The table below lists the minimum direct gaps of 7 crystals of space group P-3m1, calculated with RPBE in Quantum ESPRESSO. Structural relaxation was done beforehand, with PBE. No calculation was needed for the mean atomic mass, which is obtained from the formula.

| crystal | minimum direct gap (eV) | mean atomic mass (u) |
|---|---|---|
| Ag2PtF6 | 2.16 | 58.31 |
| BaCd2P2 | 0.86 | 84.82 |
| Cs2PtF6 | 2.65 | 63.88 |
| K2PtF6 | 2.54 | 43.03 |
| LaYSc2O6 | 3.34 | 41.37 |
| Rb2PtF6 | 2.60 | 53.33 |
| BaCd2As2 | 0.31 | 102.40 |

As the minimum direct gap becomes larger, the mean atomic mass mostly becomes lower, with some exceptions. Compare Cs2PtF6 with K2PtF6: Cs2PtF6 has the larger minimum direct gap (2.65 eV against 2.54 eV) but the higher mean atomic mass (63.88 u against 43.03 u). The 4 crystals that contain fluorine have a mean minimum direct gap of 2.49 eV, compared with 1.50 eV for the others. The series K2PtF6 2.54 eV, Rb2PtF6 2.60 eV, Cs2PtF6 2.65 eV differs in one element only, taken successively down its group. Along it, the minimum direct gap rises each time. The largest minimum direct gap here is that of LaYSc2O6, 3.34 eV, and the smallest is found for BaCd2As2, 0.31 eV.